Calculated distance to the site's neighbours and change in volume per atom for point defects in crystals that contain yttrium

This table holds distance to the site's neighbours and change in volume per atom for 7 point defects in crystals that contain yttrium. The values come from PBEsol calculations run in Quantum ESPRESSO.

| crystal | crystal structure | defect | mean distance to neighbours (Å) | change in volume (%) |
|---|---|---|---|---|
| YCu | CsCl type | 12.5% La | 3.0536 | 1.6 |
| YRh | CsCl type | 12.5% Ir | 2.9218 | -0.1 |
| YSc3Al3N7 | R3m | 4.76% Si | 2.5279 | 4.1 |
| YCo5 | P6/mmm | 10% Ni | 2.3962 | 0.0 |
| YSc2N3 | I4/mmm | Mg-doped, cell of 30 atoms | 2.3670 | 0.0 |
| YSc4N5 | I4/m | 20% O | 2.3127 | -1.1 |
| LaYNb2O8 | C2 | 12.5% H | 1.9051 | -0.8 |

In most pairs, the crystal with the larger change in volume per atom also has the larger distance to the site's neighbours. The tendency does not hold for YCo5 with 10% Ni and YRh with 12.5% Ir. The change in volume per atom of YCo5 with 10% Ni is larger, at 0.0 % against -0.1 %, but its distance to the site's neighbours is smaller: 2.3962 Å against 2.9218 Å. The largest distance to the site's neighbours in the table belongs to YCu with 12.5% La, at 3.0536 Å. At the other end is LaYNb2O8 with 12.5% H, with 1.9051 Å.